Computed static permittivity, refractive index, band gap and density of crystals that contain iodine

The table lists the static permittivity, refractive index, band gap and density of 8 crystals that contain iodine, which we calculate with PBEsol in Quantum ESPRESSO 7.5.

| crystal | structure | static relative permittivity | long-wavelength refractive index | band gap (eV) | density (g/cm³) |
|---|---|---|---|---|---|
| PbIF | P4/nmm | 36.74 | 2.46 | 1.831 | 7.5 |
| CsAg2I3 | Cmcm | 8.26 | 2.09 | 2.212 | 5.3 |
| Ca2BiI | P3m1 | 10.25 | 2.53 | 1.445 | 4.4 |
| NaLi3I4 | Pm-3m | 18.25 | 2.01 | 4.031 | 4.1 |
| CsI | rock salt | 5.52 | 1.70 | 3.914 | 3.9 |
| RbI | rock salt | 5.32 | 1.69 | 3.793 | 3.6 |
| CaLi4Se2I2 | P4/mmm | 11.31 | 2.05 | 2.316 | 3.4 |
| Rb4ICl3 | Pm-3m | 7.40 | 1.58 | 4.324 | 3.0 |

The density is highest for PbIF, at 7.5 g/cm³, and lowest for Rb4ICl3, at 3.0 g/cm³. Crystals with a higher refractive index mostly have a higher density as well. CaLi4Se2I2 departs from this tendency. Its refractive index is higher than that of CsI (2.05 against 1.70), but its density is lower (3.4 g/cm³ against 3.9 g/cm³).